Using ABINIT 10.8.3 with LDA, I obtained minimum direct gaps for 8 crystals of space group P4/mmm. These are listed in the table. All structures used here had first been relaxed with r2SCAN. Unlike the other values, the mean atomic mass follows from the formula alone.

```
crystal     mean atomic mass (u)  minimum direct gap (eV)
Hf3SnPb2O9                    81                     2.12
TaClO2                        62                     2.12
TaO2F                         58                     2.46
Ba2TiSnO6                     54                     2.05
Ba3Zr2TiO9                    52                     2.01
ScInN2                        47                     0.73
K2TaNbO6                      45                     1.93
BaZrAl2O6                     38                     2.09
```

The largest minimum direct gap in the table belongs to TaO2F (2.46 eV), the smallest to ScInN2 (0.73 eV). Crystals with a larger minimum direct gap mostly have a higher mean atomic mass as well. An exception is BaZrAl2O6: its minimum direct gap (2.09 eV) is larger than that of Ba3Zr2TiO9 (2.01 eV), yet its mean atomic mass (38 u) is lower than that of Ba3Zr2TiO9 (52 u).